Calculated band gap and ionisation energy of films that contain titanium

Below are 7 films that contain titanium with their band gap and ionisation energy. Every value comes from a revPBE calculation in SIESTA. The structures used here come from an earlier relaxation with PBEsol.

| crystal | crystal structure | film | band gap (eV) | ionisation energy (eV) |
|---|---|---|---|---|
| La2MgTiO6(010) | P2_1/c | 11.1 Å | 3.0 | 5.50 |
| HfTiO4(010) | P2_12_12 | 5.1 Å | 3.1 | 6.44 |
| Li2TiO3(010) | C2/c | 8.6 Å | 2.2 | 6.20 |
| TiGe2O6(001) | C2 | 11.6 Å | 3.5 | 8.09 |
| TiWO4(100) | Imm2 | 4.0 Å | 0.4 | 4.11 |
| ZrTiO4(100) | C2/m | 10.1 Å | 2.0 | 5.52 |
| CdTiO3(10-11) | R-3 | 17.3 Å | 2.9 | 5.75 |

The ionisation energy ranges from 4.11 eV for TiWO4(100) to 8.09 eV for TiGe2O6(001). The band gap and the ionisation energy tend to rise together: a larger band gap usually comes with a higher ionisation energy. Compare La2MgTiO6(010) with Li2TiO3(010): a larger band gap for La2MgTiO6(010) (3.0 eV against 2.2 eV) comes with a lower ionisation energy (5.50 eV against 6.20 eV).